Sheets that contain oxygen: calculated band gap and ionisation energy

Here we compare 6 sheets that contain oxygen in terms of their band gap and ionisation energy. The values were computed with MS2, using GPAW. The geometries used here come from an earlier relaxation with r2SCAN.

| crystal | band gap (eV) | ionisation energy (eV) |
|---|---|---|
| CaH2O2 | 4.2 | 5.1 |
| HfSnO3 | 3.6 | 5.7 |
| HfGeO3 | 3.0 | 6.0 |
| ZnH2O2 | 2.6 | 3.9 |
| CdH2O2 | 2.6 | 4.6 |
| NiH2O2 | 1.4 | 2.6 |

On the whole, the band gap is larger in crystals whose ionisation energy is higher, although not in every case. A counterexample is provided by HfGeO3 and CaH2O2. With an ionisation energy of 6.0 eV, HfGeO3 lies above CaH2O2 at 5.1 eV, but its band gap, at 3.0 eV, is smaller than the 4.2 eV found for CaH2O2. Of the crystals in the table, HfGeO3 has the highest ionisation energy, at 6.0 eV, and NiH2O2 the lowest, at 2.6 eV.